# Crystals that contain tellurium: mean nearest-neighbour distance and density

For 18 crystals that contain tellurium, the mean nearest-neighbour distance and density were calculated with PET-OMat-S+D3(BJ) in UPET 0.3.1 and collected in the table below. Unlike the other columns, the mean atomic mass came directly from the formula of each crystal.

```
crystal       structure  mean nearest-neighbour distance (Å)  density (g/cm³)  mean atomic mass (u)
W3MoTe2Se4S2         Pm                                 2.50              8.7                106.89
Mo2TeSe2S            Pm                                 2.52              7.0                 84.92
BiSb3Te6           C2/m                                 3.02              6.9                133.99
Cu2HgSiTe4         Aem2                                 2.57              6.5                108.27
GaSb3Te4Se2          Pm                                 2.85              6.5                110.33
As3PTe6              Pm                                 2.79              6.4                102.13
Cd3HgTe4             Cm                                 2.83              6.2                131.03
CdCu2SiTe4        I-42m                                 2.58              5.9                 97.25
ScAgTeS            Pmm2                                 2.56              5.9                 78.12
Cd3Te2Se           P3m1                                 2.74              5.7                111.90
CdMoTeO6        P-42_1m                                 1.87              5.6                 47.99
Cd6Te2Se3S         P3m1                                 2.65              5.5                 99.89
AlInCdTe4           I-4                                 2.69              5.5                109.23
BeCdTeSe           Pmm2                                 2.42              5.5                 82.00
Cd5PbTeS5            Cm                                 2.58              5.3                 88.10
Mg3Zn3Te5S         P3m1                                 2.61              4.5                 78.26
SiTeS              Ima2                                 2.28              3.6                 62.58
Mg6TeS5              C2                                 2.46              2.5                 36.14
```

Where the mean nearest-neighbour distance was larger, the mean atomic mass was mostly higher too. Mg3Zn3Te5S and W3MoTe2Se4S2 did not fit this. The mean nearest-neighbour distance of Mg3Zn3Te5S was larger (2.61 Å against 2.50 Å), but its mean atomic mass, 78.26 u, was lower than the 106.89 u of W3MoTe2Se4S2.

Another exception was found for Cd6Te2Se3S, which had a larger mean nearest-neighbour distance than Cu2HgSiTe4 (2.65 Å and 2.57 Å) but a mean atomic mass that was lower (99.89 u and 108.27 u). At the two ends of the range of mean nearest-neighbour distance stood BiSb3Te6 with 3.02 Å and CdMoTeO6 with 1.87 Å. The mean nearest-neighbour distance was about the same for BeCdTeSe (2.42 Å) and Mg6TeS5 (2.46 Å), while the mean atomic mass was not: 82.00 u for BeCdTeSe, 36.14 u for Mg6TeS5.